Here are 19 point defects in crystals that contain gallium, each with its distance to the site's neighbours and change in volume per atom. The numbers come from calculations with r2SCAN, run in GPAW 26.7.0.

```
crystal    crystal structure                                            defect  mean distance to neighbours (Å)  change in volume (%)
GaInTe2               I4/mcm                        Pb-doped, cell of 32 atoms                             3.55                  -0.2
Ga5Pd                 I4/mcm                        Ni-doped, cell of 24 atoms                             2.58                  -1.9
GaMo2C              P6_3/mmc  25% Sn, +1.2% biaxial strain in the (0001) plane                             3.00                   1.6
GaAlP2                  P3m1                                          12.5% Se                             2.54                   1.9
GaB5As6                 Pmm2                        Pb-doped, cell of 24 atoms                             2.61                   7.9
Ta4GaSe8               F-43m                                            25% Nb                             2.77                   0.4
Li2GaRh                F-43m                        Au-doped, cell of 32 atoms                             2.66                   1.8
SrGaAg2                 R-3m                                            25% Ca                             3.49                  -2.0
Ga3InN4                 P3m1                                          16.7% Ge                             1.97                   1.3
Ga3SbAs2                P3m1                        Se-doped, cell of 36 atoms                             2.57                  -0.2
Nb3Ga2                P4/mbm                        Ta-doped, cell of 30 atoms                             2.73                  -0.1
GaIn3Sb4                  Cm                                             25% S                             2.61                  -4.4
GaSb             zinc blende                                            25% Cd                             2.75                   4.0
GaInAs2                   Cm                                           16.7% S                             2.54                   0.5
AlGa4Sb5                Imm2                                            25% Ge                             2.73                   2.3
AlGaSbAs                  Pm                                            25% Ge                             2.61                   1.0
AlGa2AsP2               P3m1                                            25% Sn                             2.65                   5.7
GaIn4As5                 R3m                        Ge-doped, cell of 30 atoms                             2.59                   0.1
Ga2InN3                I-4m2    16.7% C, +2% biaxial strain in the (001) plane                             2.00                   1.5
```

The change in volume per atom spans a range from -4.4 % for GaIn3Sb4 with 25% S to 7.9 % for Pb-doped GaB5As6. For this set of crystals, the distance to the site's neighbours does not track the change in volume per atom.